## The band gap and volume per atom of crystals that contain scandium

For a first look at crystals that contain scandium, the table shows the band gap and volume per atom of 11 of them, as calculated with LAK in VASP 6.6.1. Unlike the other columns, the mean atomic mass is not calculated from the crystal structure but from the formula alone.

| crystal | structure | mean atomic mass (u) | band gap (eV) | volume per atom (Å³) |
|---|---|---|---|---|
| NaSc2AgTe2Se2 | P4/mmm | 79.24 | 0.0 | 25.090 |
| ScGa3 | Cu3Au type | 63.53 | 0.0 | 17.688 |
| ScBiO3 | cubic perovskite | 60.39 | 1.1 | 13.669 |
| La2ScTiO6 | Fm-3m | 46.66 | 0.0 | 13.163 |
| La2ScAlO6 | R-3 | 44.58 | 5.0 | 12.391 |
| ScInO3 | R3c | 41.55 | 3.5 | 12.617 |
| Sr2ScNbO6 | P4/mmm | 40.91 | 1.2 | 13.813 |
| ScP | rock salt | 37.97 | 0.0 | 19.277 |
| MgSc | CsCl type | 34.63 | 0.0 | 23.627 |
| ScAl3 | Cu3Au type | 31.48 | 0.0 | 17.213 |
| ScGa2BN4 | Pm | 31.41 | 2.8 | 10.986 |

The volume per atom runs from 10.986 Å³ for ScGa2BN4 up to 25.090 Å³ for NaSc2AgTe2Se2. There is a tendency here: a larger volume per atom usually goes along with a smaller band gap.

Here is one case that does not fit: the volume per atom is 13.813 Å³ for Sr2ScNbO6 and 13.163 Å³ for La2ScTiO6, while the band gap is 1.2 eV for Sr2ScNbO6 and 0.0 eV for La2ScTiO6, so Sr2ScNbO6 has the larger band gap of the two. We can split the table into two groups: 5 crystals that contain oxygen, with a mean volume per atom of 13.131 Å³, and the rest, with a mean of 18.980 Å³.